We calculated the ionisation energy, mean nearest-neighbour distance and minimum direct gap of 15 films with (11-20) faces with PBEsol in VASP 6.6.1, and the table collects the results.

```json
[
  {"crystal": "GaAl3N4(11-20)", "crystal structure": "P3m1", "film": "6.3 Å", "ionisation energy (eV)": 5.875, "mean nearest-neighbour distance (Å)": 1.83, "minimum direct gap (eV)": 2.5},
  {"crystal": "GaAlN2(11-20)", "crystal structure": "P3m1", "film": "7.9 Å", "ionisation energy (eV)": 5.752, "mean nearest-neighbour distance (Å)": 1.86, "minimum direct gap (eV)": 2.1},
  {"crystal": "TiSiC2(11-20)", "crystal structure": "P3m1", "film": "9.7 Å", "ionisation energy (eV)": 4.313, "mean nearest-neighbour distance (Å)": 1.88, "minimum direct gap (eV)": 1.0},
  {"crystal": "ScAlN2(11-20)", "crystal structure": "P3m1", "film": "5.0 Å", "ionisation energy (eV)": 4.341, "mean nearest-neighbour distance (Å)": 1.89, "minimum direct gap (eV)": 1.8},
  {"crystal": "CdSiCS(11-20)", "crystal structure": "P3m1", "film": "10.0 Å", "ionisation energy (eV)": 4.836, "mean nearest-neighbour distance (Å)": 2.04, "minimum direct gap (eV)": 1.1},
  {"crystal": "InBP2(11-20)", "crystal structure": "R3m", "film": "7.3 Å", "ionisation energy (eV)": 5.015, "mean nearest-neighbour distance (Å)": 2.08, "minimum direct gap (eV)": 0.8},
  {"crystal": "AlGa2AsP2(11-20)", "crystal structure": "P3m1", "film": "3.9 Å", "ionisation energy (eV)": 5.605, "mean nearest-neighbour distance (Å)": 2.31, "minimum direct gap (eV)": 1.9},
  {"crystal": "ScAlP2(11-20)", "crystal structure": "P3m1", "film": "6.0 Å", "ionisation energy (eV)": 4.903, "mean nearest-neighbour distance (Å)": 2.38, "minimum direct gap (eV)": 1.1},
  {"crystal": "Zn2TeSe(11-20)", "crystal structure": "R3m", "film": "8.3 Å", "ionisation energy (eV)": 5.409, "mean nearest-neighbour distance (Å)": 2.45, "minimum direct gap (eV)": 1.7},
  {"crystal": "Mg3HgSe2S2(11-20)", "crystal structure": "P3m1", "film": "10.4 Å", "ionisation energy (eV)": 5.896, "mean nearest-neighbour distance (Å)": 2.47, "minimum direct gap (eV)": 1.8},
  {"crystal": "Al5Sb3P2(11-20)", "crystal structure": "–", "film": "11 Å, P at the surface", "ionisation energy (eV)": 5.358, "mean nearest-neighbour distance (Å)": 2.48, "minimum direct gap (eV)": 1.3},
  {"crystal": "CdHgSeS(11-20)", "crystal structure": "P3m1", "film": "6.4 Å", "ionisation energy (eV)": 5.825, "mean nearest-neighbour distance (Å)": 2.51, "minimum direct gap (eV)": 1.5},
  {"crystal": "ZnTe(11-20)", "crystal structure": "wurtzite", "film": "6.4 Å", "ionisation energy (eV)": 5.473, "mean nearest-neighbour distance (Å)": 2.58, "minimum direct gap (eV)": 2.3},
  {"crystal": "MgPbSeS(11-20)", "crystal structure": "P-6m2", "film": "3.9 Å", "ionisation energy (eV)": 5.419, "mean nearest-neighbour distance (Å)": 2.61, "minimum direct gap (eV)": 2.0},
  {"crystal": "Al2Ga2InSb5(11-20)", "crystal structure": "R3m", "film": "4.4 Å", "ionisation energy (eV)": 4.956, "mean nearest-neighbour distance (Å)": 2.63, "minimum direct gap (eV)": 1.3}
]
```

Comparing any two crystals, the one with the higher ionisation energy usually has the larger minimum direct gap too. The tendency does not hold for Mg3HgSe2S2(11-20) and ZnTe(11-20). Although Mg3HgSe2S2(11-20) has the higher ionisation energy, 5.896 eV compared with 5.473 eV, its minimum direct gap of 1.8 eV is smaller than the 2.3 eV of ZnTe(11-20). A second case of this kind involves InBP2(11-20) and ScAlN2(11-20). Here InBP2(11-20) has the higher ionisation energy (5.015 eV versus 4.341 eV), and still the minimum direct gap of InBP2(11-20), 0.8 eV, is smaller than that of ScAlN2(11-20), 1.8 eV.